### Films that contain nickel: surface energy and mean nearest-neighbour distance

Listed below are 10 films that contain nickel with their surface energy and mean nearest-neighbour distance, all calculated in MACE with MACE-MPA-0.

```
crystal          crystal structure    film  surface energy (J/m²)  mean nearest-neighbour distance (Å)
LaNiBN(100)                 P4/nmm   5.6 Å                   1.47                                 1.86
VNiSi(110)            half-Heusler   5.7 Å                   1.93                                 2.32
CaNi2Si2(100)               I4/mmm   3.9 Å                   1.24                                 2.39
CoNi4(100)                    C2/m   3.5 Å                   2.28                                 2.40
Zr2NiP(010)                 P2_1/m   7.3 Å                   1.88                                 2.48
Sc2Ni2Sn(100)               P4/mbm   3.6 Å                   1.30                                 2.48
Ni3Te2(010)                 P2_1/m  11.5 Å                   0.73                                 2.48
Al4NiCu2(11-20)                R3m   5.5 Å                   1.15                                 2.52
NiPt(11-20)                   R-3m   8.1 Å                   2.04                                 2.55
Mn2NiAg(110)                P4/mmm   8.1 Å                   1.38                                 2.56
```

The surface energy and the mean nearest-neighbour distance vary here without a clear connection. The surface energy ranges from 0.73 J/m² for Ni3Te2(010) to 2.28 J/m² for CoNi4(100).